We calculated the density, formation energy and volume per atom of 11 crystals that contain tungsten with r2SCAN. The calculations were run in the unnamed plane-wave code, and the results are collected in the table below. The mean atomic mass listed here follows from the formula alone and is not an output of the calculations.

| crystal | density (g/cm³) | mean atomic mass (u) | formation energy (eV/atom) | volume per atom (Å³) |
|---|---|---|---|---|
| WMo2Si6 (C222) | 7.5 | 60.47 | −0.3768 | 13.31 |
| WO3 (P2_1/c) | 7.1 | 57.96 | −2.3135 | 13.49 |
| Hf3W3C5N (P31m) | 14.1 | 96.75 | −0.3634 | 11.41 |
| NbW3O8 (P2/m) | 9.6 | 64.37 | −2.1772 | 11.19 |
| Sr2CdWO6 (Imm2) | 6.8 | 56.75 | −2.5665 | 13.95 |
| ZrNb2WN4 (P3m1) | 9.9 | 64.61 | −1.1161 | 10.82 |
| TiWS4 (Imma) | 5.3 | 59.99 | −1.0304 | 18.71 |
| WSi2 (fluorite) | 7.9 | 80.00 | 0.6016 | 16.75 |
| Ta5W2C7 (R-3m) | 14.8 | 96.89 | −0.4574 | 10.90 |
| HfWSi4 (F222) | 8.9 | 79.11 | −0.3239 | 14.72 |
| ZrWC2 (P4/mmm) | 10.8 | 74.77 | −0.4084 | 11.49 |

As a rule, crystals with a higher density have a smaller volume per atom, though the tendency is not strict. Hf3W3C5N and ZrNb2WN4 show an exception. The density is higher for Hf3W3C5N (14.1 g/cm³, against 9.9 g/cm³ for ZrNb2WN4), yet the volume per atom of Hf3W3C5N is larger: 11.41 Å³ against 10.82 Å³. The higher density of Hf3W3C5N compared with ZrNb2WN4, despite its larger volume per atom, comes from the mass of its atoms: on average they weigh 96.75 u, against 64.61 u for ZrNb2WN4.